### Calculated volume per atom and density of crystals that contain aluminium

For 12 crystals that contain aluminium, the table lists volume per atom and density as calculated at the PBEsol level in Quantum ESPRESSO 7.5. The mean atomic mass column comes from the formula alone, not from the calculations.

```
crystal     structure  mean atomic mass (u)  volume per atom (Å³)  density (g/cm³)
Mn2AlB2          Cmmm                  31.7                   8.8            5.956
Al3CoCu3         Imm2                  47.2                  12.4            6.344
NbAlCo           Amm2                  59.6                  13.7            7.244
Al8Cu3Pt         C222                  50.1                  14.9            5.601
TiAlW4           Cmme                 135.0                  15.5           14.462
ScVAl2           Pmmm                  37.5                  16.1            3.853
AlGa3As3N          Pm                  59.4                  19.3            5.112
YScAl2As4        R-3m                  60.9                  19.9            5.072
Al4Ga2As5N       P3m1                  53.0                  20.5            4.285
AlAgS2          I-42d                  49.7                  20.7            3.993
Al5GaAs2P4         Cm                  39.9                  21.2            3.127
AlGaSbAs         P3m1                  73.3                  25.8            4.713
```

Of all entries, AlGaSbAs shows the largest volume per atom (25.8 Å³) and Mn2AlB2 the smallest (8.8 Å³). As a rule, a larger volume per atom goes with a lower density here, with some exceptions. TiAlW4 and Mn2AlB2 go against this: TiAlW4 has the larger volume per atom of the two (15.5 Å³ against 8.8 Å³), yet its density is higher (14.462 g/cm³ against 5.956 g/cm³). Density depends only on the mean atomic mass and the volume per atom. TiAlW4 has the larger volume per atom, but its atoms average 135.0 u against 31.7 u for Mn2AlB2, and that is enough to make TiAlW4 the denser crystal. The calculations do not establish that each of these crystals can be made, and some of them are purely hypothetical.